We calculated the Fermi velocity, density of states near the Fermi level and formation energy of 8 crystals that contain hafnium with AM05, using SIESTA 5.4.2. The results are collected in the table.

```
crystal           mean Fermi velocity (×10⁵ m/s)  DOS within 0.2 eV of the Fermi level (states/eV per atom)  formation energy (eV/atom)
HfSi2 (fluorite)                            5.28                                                       0.74                      0.1933
ZrHf (WC type)                              3.08                                                       0.90                      0.0042
HfCu (CsCl type)                            2.65                                                       1.44                     −0.0823
HfWSi (I4mm)                                4.35                                                       0.45                     −0.2858
HfAu (CsCl type)                            3.98                                                       1.20                     −0.4420
YHfRu2 (P4/mmm)                             7.05                                                       0.39                     −0.5065
HfSi (Cmmm)                                 5.22                                                       0.41                     −0.5754
HfN (rock salt)                            11.31                                                       0.29                     −2.0562
```

There is a tendency for the density of states near the Fermi level to be higher when the formation energy is higher. One exception is HfSi2. Its formation energy is higher than that of HfCu (0.1933 eV/atom against −0.0823 eV/atom), and still its density of states near the Fermi level, at 0.74 states/eV per atom, is lower than that of HfCu, at 1.44 states/eV per atom. The formation energy ranges from −2.0562 eV/atom for HfN to 0.1933 eV/atom for HfSi2.